**Calculated density of states near the Fermi level and Fermi velocity of crystals of space group Fm-3m**

The table lists the density of states near the Fermi level and Fermi velocity of 8 crystals of space group Fm-3m, calculated with LDA (VWN) in FLEUR. Before these calculations, the structures were relaxed with PBEsol. Mean atomic masses are given by the formula of each crystal and are not calculated results.

| crystal | mean atomic mass (u) | DOS within 0.2 eV of the Fermi level (states/eV per atom) | mean Fermi velocity (×10⁵ m/s) |
|---|---|---|---|
| AlCu3 | 54.4 | 0.3 | 11.9 |
| Li3Cd | 33.3 | 0.5 | 7.7 |
| Li3Au | 54.4 | 0.3 | 7.1 |
| Li3Pt | 54.0 | 0.3 | 6.5 |
| Ru3Si | 82.8 | 1.5 | 2.2 |
| AlFe3 | 48.6 | 1.0 | 2.1 |
| Fe3Si | 48.9 | 1.0 | 1.8 |
| Mn3Si | 48.2 | 1.1 | 1.7 |

On the whole, a higher density of states near the Fermi level goes with a lower Fermi velocity. Li3Cd and Li3Pt go against this tendency: Li3Cd has the higher density of states near the Fermi level of the two (0.5 states/eV per atom against 0.3 states/eV per atom), yet its Fermi velocity, 7.7 ×10⁵ m/s, is higher than that of Li3Pt, 6.5 ×10⁵ m/s. Of the crystals in the table, AlCu3 has the highest Fermi velocity, 11.9 ×10⁵ m/s, and Mn3Si the lowest Fermi velocity, 1.7 ×10⁵ m/s.